## Computed bulk modulus, Debye temperature and longitudinal speed of sound across a set of crystals of space group P-4m2 that contain germanium

This table reports the bulk modulus, Debye temperature and longitudinal speed of sound of 6 crystals of space group P-4m2 that contain germanium, calculated with r2SCAN using GPAW.

```
crystal     bulk modulus (GPa)  elastic Debye temperature (K)  longitudinal speed of sound (km/s)
Si3Ge                    90.68                          547.0                                7.54
Ge3C                    106.37                          473.7                                6.10
Li2Ga2SiGe               61.54                          437.7                                5.56
SiGe3                    78.72                          418.4                                5.84
Si2GeSn                  72.27                          392.5                                5.74
ZnGeAs2                  70.90                          327.6                                4.87
```

There is a general tendency for the longitudinal speed of sound to be higher where the Debye temperature is higher. Compared with SiGe3, Li2Ga2SiGe has a higher Debye temperature (437.7 K vs. 418.4 K) and still a lower longitudinal speed of sound (5.56 km/s vs. 5.84 km/s), contrary to the trend. With 547.0 K, Si3Ge shows the highest Debye temperature in the table, while the lowest Debye temperature, 327.6 K, belongs to ZnGeAs2.